We calculated the formation energy and mean nearest-neighbour distance of 8 crystals of space group P-4m2 with PBEsol, using Quantum ESPRESSO, and the results are given below.

| crystal | formation energy (eV/atom) | mean nearest-neighbour distance (Å) |
|---|---|---|
| Zn6Te5S | −0.433 | 2.562 |
| AlGaIn2Sb4 | −0.085 | 2.707 |
| Ni3Cu7Ag2 | 0.102 | 2.521 |
| GaSbP2 | 0.160 | 2.445 |
| B2SbAs | 0.230 | 2.140 |
| NbSiC2 | 0.242 | 1.960 |
| Pt2BrN | 0.400 | 2.158 |
| TaSnC2 | 0.553 | 2.110 |

For mean nearest-neighbour distance, the extremes were AlGaIn2Sb4 at 2.707 Å and NbSiC2 at 1.960 Å. A larger mean nearest-neighbour distance tended to go with a lower formation energy. AlGaIn2Sb4 and Zn6Te5S went against this. AlGaIn2Sb4 had the larger mean nearest-neighbour distance, 2.707 Å against 2.562 Å, but its formation energy, −0.085 eV/atom, was higher than the −0.433 eV/atom of Zn6Te5S.